The table below lists the maximum atomic spin moment and formation energy of 11 crystals that contain ruthenium, calculated with PBE+U in VASP. The mean atomic mass column needs no calculation of the crystal. The formula fixes it. These calculations say nothing about whether each crystal can actually be made. Some exist only on paper.

| crystal | structure | mean atomic mass (u) | max. spin moment of an atom (μB) | formation energy (eV/atom) |
|---|---|---|---|---|
| Li4MnRuO6 | C2 | 23.3 | 3.7 | −2.045 |
| CoRu2P2O10 | P2_1/c | 32.2 | 2.7 | −1.963 |
| LiMnRuO4 | Imma | 32.4 | 4.0 | −1.852 |
| Fe2Co3RuO8 | Cm | 37.0 | 4.2 | −1.439 |
| MgMnRu3O8 | P6_3mc | 39.3 | 4.5 | −1.747 |
| Sr2VRuO6 | P-1 | 42.3 | 1.4 | −2.589 |
| BaCo3Ru4O12 | Im-3 | 45.5 | 2.5 | −1.549 |
| Ba3MnRuO7 | I4mm | 56.7 | 3.7 | −2.474 |
| GdRu2SiC | Cmcm | 79.9 | 6.9 | −0.579 |
| GdGa3Ru | Pm-3m | 93.5 | 6.9 | −0.539 |
| Gd2Ru3Ge5 | Ibam | 98.1 | 6.9 | −0.606 |

Take the 8 crystals that contain oxygen. Their mean maximum atomic spin moment is 3.3 μB, against 6.9 μB for the others. Where the formation energy is higher, the maximum atomic spin moment is usually larger too. One pair that goes against it is BaCo3Ru4O12 (formation energy −1.549 eV/atom, maximum atomic spin moment 2.5 μB) and Li4MnRuO6 (formation energy −2.045 eV/atom, maximum atomic spin moment 3.7 μB). BaCo3Ru4O12 has the higher formation energy, yet its maximum atomic spin moment is smaller.